Table of electron affinity and band gap for sheets that contain tin

For 11 sheets that contain tin, the electron affinity and band gap given below were calculated with r2SCAN using VASP. All structures had been relaxed with PBE+D3(BJ) prior to the calculations reported here.

| crystal | form | electron affinity (eV) | band gap (eV) |
|---|---|---|---|
| SnO | single layer | 2.332 | 3.38 |
| SnS2 | parallel, S over a deeper S | 5.197 | 1.84 |
| HfSn2S6 | 2 layers | 5.619 | 1.28 |
| GeSnS4 | single layer | 5.534 | 1.25 |
| ZrSnSe3S | single layer | 5.238 | 1.07 |
| Hf2TiSnS8 | single layer | 5.702 | 0.95 |
| SnSe2 | 3 layers | 5.301 | 0.93 |
| TiSn2S6 | 2 layers | 5.892 | 0.82 |
| GeSn2Se6 | 2 layers | 5.500 | 0.61 |
| ZrSnS4 | 3 layers | 6.421 | 0.43 |
| TiSn2Se6 | single layer | 5.776 | 0.00 |

In most pairs of crystals, the one whose electron affinity is larger has the smaller band gap. One departure from the trend concerns HfSn2S6 and SnSe2. The electron affinity is 5.619 eV for HfSn2S6 and 5.301 eV for SnSe2, while the band gap is 1.28 eV and 0.93 eV respectively, so the band gap of HfSn2S6 is larger. SnO shows the largest band gap in the table (3.38 eV), while TiSn2Se6 shows the smallest band gap (0.00 eV).